# Density and volume per atom of crystals that contain selenium

We calculate the density and volume per atom of 12 crystals that contain selenium with rev-vdW-DF2, running Quantum ESPRESSO, and collect the results in this table. The mean atomic mass does not come from the calculations. It follows directly from the formula.

| crystal | structure | mean atomic mass (u) | density (g/cm³) | volume per atom (Å³) |
|---|---|---|---|---|
| Hf3SnTe6Se2 | P3m1 | 131.48 | 7.51 | 29.072 |
| Re4Te7Se | P3m1 | 143.08 | 9.32 | 25.493 |
| WSe2 | Pa-3 | 113.93 | 9.49 | 19.939 |
| Pb4TeSeS2 | Pm | 137.44 | 7.70 | 29.657 |
| W2Sn2Te3Se5 | P3m1 | 115.23 | 7.63 | 25.079 |
| SnSe | wurtzite | 98.84 | 4.83 | 33.962 |
| W2Te2SeS | P3m1 | 122.32 | 9.17 | 22.141 |
| SnSe | Cmcm | 98.84 | 6.14 | 26.713 |
| Ba2Bi2Se5 | P-3m1 | 120.83 | 6.28 | 31.961 |
| In2SeS | P-3m1 | 85.17 | 4.99 | 28.367 |
| TiTaSe4 | P-3m1 | 90.78 | 6.94 | 21.737 |
| ZnPbSe2 | P-6m2 | 107.63 | 5.72 | 31.226 |

The data show a tendency for the volume per atom to fall as the density rises, so crystals with a higher density mostly show a smaller volume per atom. Re4Te7Se breaks the pattern relative to TiTaSe4. Its density is higher (9.32 g/cm³ against 6.94 g/cm³), while its volume per atom is larger (25.493 Å³ against 21.737 Å³). Although Re4Te7Se has the larger volume per atom, it is denser than TiTaSe4, because its atoms are heavier on average: 143.08 u against 90.78 u. For the 3 crystals that contain tungsten, the volume per atom averages 22.386 Å³, compared with 28.688 Å³ for the rest. At 33.962 Å³, the volume per atom of SnSe (wurtzite) is the largest in the table. WSe2 sits at the other end with 19.939 Å³.